# Table of mean nearest-neighbour distance and surface energy for films that contain vanadium

PET-OMat-S calculations in UPET give the mean nearest-neighbour distance and surface energy of the 9 films that contain vanadium listed here.

```
crystal           crystal structure   film  mean nearest-neighbour distance (Å)  surface energy (J/m²)
TaVP2(100)                     Imm2  8.1 Å                                 2.40                   2.56
VPd3(100)                    I4/mmm  7.6 Å                                 2.64                   1.83
NbVN2(11-20)                  P-6m2  7.2 Å                                 2.02                   2.14
TiVGe4(110)                    F222  4.2 Å                                 2.60                   0.93
VCoNiSi6(100)                  I4mm  3.6 Å                                 2.35                   1.40
V2MnCoSb2(11-20)                R3m  6.2 Å                                 2.46                   1.46
YVO4(001)                    I4_1/a  5.6 Å                                 1.83                   0.60
CaV2As2(11-20)                P-3m1  7.9 Å                                 2.50                   1.04
ZrVSi2(100)                  Pmn2_1  3.7 Å                                 2.50                   1.83
```

VPd3(100) has the largest mean nearest-neighbour distance, 2.64 Å, and YVO4(001) the smallest, 1.83 Å. Here the surface energy says little about the mean nearest-neighbour distance.